Maximum gap near the Fermi level, distance to the site's neighbours and change in volume per atom of bromine-doped crystals

What this table holds is the maximum gap near the Fermi level, distance to the site's neighbours and change in volume per atom of 9 bromine-doped crystals. None of it is measured: every value comes from PBEsol calculations run in GPAW 26.7.0.

\begin{tabular}{lrrrrr}
\hline
crystal & crystal structure & defect & max. gap near the Fermi level (eV) & mean distance to neighbours (Å) & change in volume (\%) \\
\hline
GaAs & zinc blende & Br-doped, cell of 54 atoms & 0.21 & 2.77 & 2.12 \\
PbTe & rock salt & Br-doped, cell of 32 atoms & 0.22 & 3.28 & -0.03 \\
LiGaS2 & P-3m1 & Br-doped, cell of 36 atoms & 1.40 & 2.73 & 1.81 \\
TaCu3S4 & P-43m & Br-doped, cell of 32 atoms & 1.58 & 2.70 & 0.74 \\
ZnS & zinc blende & Br-doped, cell of 32 atoms & 1.95 & 2.64 & 3.15 \\
SrCa4S5 & R-3m & Br-doped, cell of 30 atoms & 2.25 & 3.00 & 0.59 \\
Li8TeS3 & Pm-3m & Br-doped, cell of 48 atoms & 2.30 & 2.73 & -1.13 \\
BaI2 & P-62m & Br-doped, cell of 27 atoms & 2.81 & 3.29 & -1.17 \\
LiI & wurtzite & Br-doped, cell of 36 atoms & 4.27 & 2.56 & -1.35 \\
\hline
\end{tabular}

Of all the crystals here, the maximum gap near the Fermi level is largest for Br-doped LiI (4.27 eV) and smallest for Br-doped GaAs (0.21 eV). Looking across the table, a larger maximum gap near the Fermi level tends to come with a smaller change in volume per atom. Compare Br-doped ZnS with Br-doped PbTe. The maximum gap near the Fermi level is larger for Br-doped ZnS (1.95 eV against 0.22 eV), but the change in volume per atom of Br-doped ZnS is larger (3.15 % against −0.03 %).